**Band gaps across crystals of three elements**

We look at 11 crystals of three elements. Their band gaps were calculated with HSE06. The code was VASP. The structures used here come from an earlier relaxation with PBEsol. Mean atomic mass comes from the formula alone. No calculation is needed.

| crystal | band gap (eV) | mean atomic mass (u) |
|---|---|---|
| Ca4OF6 (P4_2/nmc) | 6.5 | 26.4 |
| BaSb2O6 (P-31m) | 4.7 | 53.0 |
| CaV2O6 (C2/m) | 4.5 | 26.4 |
| Sc2Sn2O7 (Fd-3m) | 4.4 | 39.9 |
| TiSnO4 (I-4m2) | 3.9 | 38.4 |
| Al2InN3 (Immm) | 3.8 | 35.1 |
| MgZnO2 (I-42d) | 3.7 | 30.4 |
| Cs2PdC2 (P-3m1) | 2.5 | 79.3 |
| HgPb2Te3 (P-3m1) | 0.0 | 166.3 |
| Cr3GaP (Pm-3m) | 0.0 | 51.3 |
| Sn2SbI (P-6m2) | 0.0 | 121.5 |

There is a tendency here. A larger band gap mostly means a lower mean atomic mass. Compare BaSb2O6 with MgZnO2. BaSb2O6 has the larger band gap: 4.7 eV against 3.7 eV. Its mean atomic mass is higher, though: 53.0 u against 30.4 u. 6 crystals here contain oxygen. Their mean band gap is 4.6 eV. For the others, it is 1.3 eV.